For 9 crystals that contain boron, the band gaps were calculated with mBJ, using VASP 6.6.1, and are listed in the table. These calculations start from structures that had already been relaxed with rev-vdW-DF2. The mean atomic mass is not a result of the calculations. It follows directly from the formula.

<table>
<tr><th>crystal</th><th>mean atomic mass (u)</th><th>band gap (eV)</th></tr>
<tr><td>BSb (Fmm2)</td><td>66.3</td><td>0.00</td></tr>
<tr><td>AlBSb2 (Pmma)</td><td>70.3</td><td>0.00</td></tr>
<tr><td>AlB2N3 (Cm)</td><td>15.1</td><td>3.68</td></tr>
<tr><td>AlBN2 (Pm)</td><td>16.5</td><td>2.49</td></tr>
<tr><td>AlBN2 (C2/m)</td><td>16.5</td><td>4.21</td></tr>
<tr><td>B3PN2 (Cm)</td><td>15.2</td><td>1.99</td></tr>
<tr><td>BAs (Fmm2)</td><td>42.9</td><td>0.36</td></tr>
<tr><td>BP (Fmm2)</td><td>20.9</td><td>0.36</td></tr>
<tr><td>BN (P6_3/mmc)</td><td>12.4</td><td>5.32</td></tr>
</table>

On average, the band gap is 3.54 eV for the 5 crystals that contain nitrogen, and 0.18 eV for the rest. On the whole, the band gap and the mean atomic mass move in opposite directions: a larger band gap mostly goes with a lower mean atomic mass. Compare AlBN2 (C2/m) with B3PN2: the band gap is 4.21 eV for AlBN2 (C2/m) and 1.99 eV for B3PN2, so AlBN2 (C2/m) has the larger band gap. Its mean atomic mass, however, is higher, 16.5 u against 15.2 u.